### Table of shear modulus, band gap and bulk modulus for crystals that contain silicon

With SIESTA, the shear modulus, band gap and bulk modulus were computed at the LDA level for 6 crystals that contain silicon, which are collected in the following table.

```
crystal,structure,shear modulus (GPa),band gap (eV),bulk modulus (GPa)
SnSiO4,F-43m,18,2.779,107.8
SiSn,rock salt,26,0.000,73.6
CaSiGe,R3m,48,0.000,64.5
ScSi3,Cu3Au type,52,0.000,104.4
RuSi,P2_13,116,0.233,236.3
BaSiO3,cubic perovskite,150,1.707,207.8
```

Crystals with a larger band gap tend to have a higher bulk modulus as well. One deviation is found for SnSiO4 and RuSi. The band gap is 2.779 eV for SnSiO4 and 0.233 eV for RuSi, while the bulk modulus is 107.8 GPa and 236.3 GPa, so the bulk modulus of SnSiO4 is lower despite its larger band gap.

With LDA, the calculated band gaps are usually smaller than the measured values.